**Calculated degree of spin polarisation near the Fermi level, density of states near the Fermi level and net spin moment per atom of crystals of space group Pmm2**

The values below are calculated, not measured. They give the degree of spin polarisation near the Fermi level, density of states near the Fermi level and net spin moment per atom of 13 crystals of space group Pmm2, from LDA runs in SIESTA. The atomic positions and cells had been relaxed with PBEsol before these runs. The calculations do not give the mean atomic mass. We obtain it from the formula.

```
crystal     degree of spin polarisation (%)  mean atomic mass (u)  DOS within 0.2 eV of the Fermi level (states/eV per atom)  net moment per atom (μB)
MnFeNi6                               25.47                  57.9                                                       1.11                       1.1
MnCoAs                                41.75                  62.9                                                       0.70                       1.0
Hf2TiCrN4                              3.09                  64.1                                                       0.39                       0.2
FeCo6Pd                               62.08                  64.5                                                       0.95                       1.5
Co6CuPd                               64.97                  65.4                                                       0.98                       1.2
MnFeNiPd                              36.56                  69.0                                                       0.98                       1.8
Co2NiRh                               27.56                  69.9                                                       1.14                       1.1
Co6PdRu                               11.27                  70.1                                                       1.17                       1.1
Mn2CoNi4Pt                            28.47                  74.8                                                       1.27                       1.1
MnNi6Pt                               46.08                  75.3                                                       1.48                       0.9
FeNi6Pt                               68.44                  75.4                                                       1.26                       0.8
CoNi6Pt                               74.76                  75.8                                                       1.51                       0.7
Mn2Ni4PdPt                            14.43                  80.8                                                       1.14                       1.1
```

CoNi6Pt has the highest density of states near the Fermi level in the table, 1.51 states/eV per atom. Hf2TiCrN4 has the lowest, 0.39 states/eV per atom. Crystals with a higher density of states near the Fermi level mostly have a higher mean atomic mass as well. There are exceptions. Compare Mn2CoNi4Pt and Mn2Ni4PdPt: density of states near the Fermi level 1.27 states/eV per atom and 1.14 states/eV per atom, mean atomic mass 74.8 u and 80.8 u. Here the crystal with the higher density of states near the Fermi level has the lower mean atomic mass, against the trend. The same happens with MnFeNi6 and FeCo6Pd. Here MnFeNi6 has the higher density of states near the Fermi level (1.11 states/eV per atom, while FeCo6Pd has 0.95 states/eV per atom). Still, MnFeNi6 has the lower mean atomic mass: 57.9 u against 64.5 u. The mean density of states near the Fermi level is 1.33 states/eV per atom for the 5 crystals that contain platinum, and 0.93 states/eV per atom for the rest.